Table of density, mean nearest-neighbour distance and formation energy for crystals that contain silicon

Below are 12 crystals that contain silicon. Their density, mean nearest-neighbour distance and formation energy were computed at the PBEsol level with VASP. The calculations do not produce the mean atomic mass. That value is fixed by the composition of each crystal.

```
crystal       structure  density (g/cm³)  mean atomic mass (u)  mean nearest-neighbour distance (Å)  formation energy (eV/atom)
Mg2TiSiO6           R-3            3.842                  22.1                               1.8626                      -2.936
Mo2Si5C7            R3m            4.504                  29.7                               1.9093                       0.005
SiGe3O8            P3m1            2.608                  31.2                               1.6712                      -1.891
CoSi2              Cmce            5.228                  38.4                               2.3252                      -0.559
Cr3Si             Fm-3m            6.815                  46.0                               2.4422                      -0.199
CoNi3Si2Ge2        P4mm            7.590                  54.6                               2.3514                      -0.392
Co5Ni2Si2Ge2       P3m1            8.174                  55.8                               2.3104                      -0.357
SiSn6O8          P6_3mc            5.356                  57.9                               1.9415                      -1.649
Si2GePb2C3         Fmm2            7.261                  72.4                               2.0598                       0.752
TaSi2            P6/mmm            9.079                  79.0                               2.5562                      -0.080
Ti4Pt4Si3Ge       P-43m            9.318                  94.1                               2.5260                      -0.966
CdAgAuSiSe4         I-4            6.340                  95.2                               2.4240                      -0.253
```

The largest mean nearest-neighbour distance in the table belongs to TaSi2, at 2.5562 Å. The smallest belongs to SiGe3O8, at 1.6712 Å. There is a general trend between the density and the mean nearest-neighbour distance. It is not strict, but a higher density mostly means a larger mean nearest-neighbour distance. An exception to the trend: Co5Ni2Si2Ge2 has a higher density than Cr3Si (8.174 g/cm³ against 6.815 g/cm³), but a smaller mean nearest-neighbour distance (2.3104 Å against 2.4422 Å). Likewise, Si2GePb2C3 does not follow the tendency when set beside CoSi2. Its density of 7.261 g/cm³ is higher than the 5.228 g/cm³ of CoSi2. Its mean nearest-neighbour distance of 2.0598 Å is nevertheless smaller than the 2.3252 Å of CoSi2.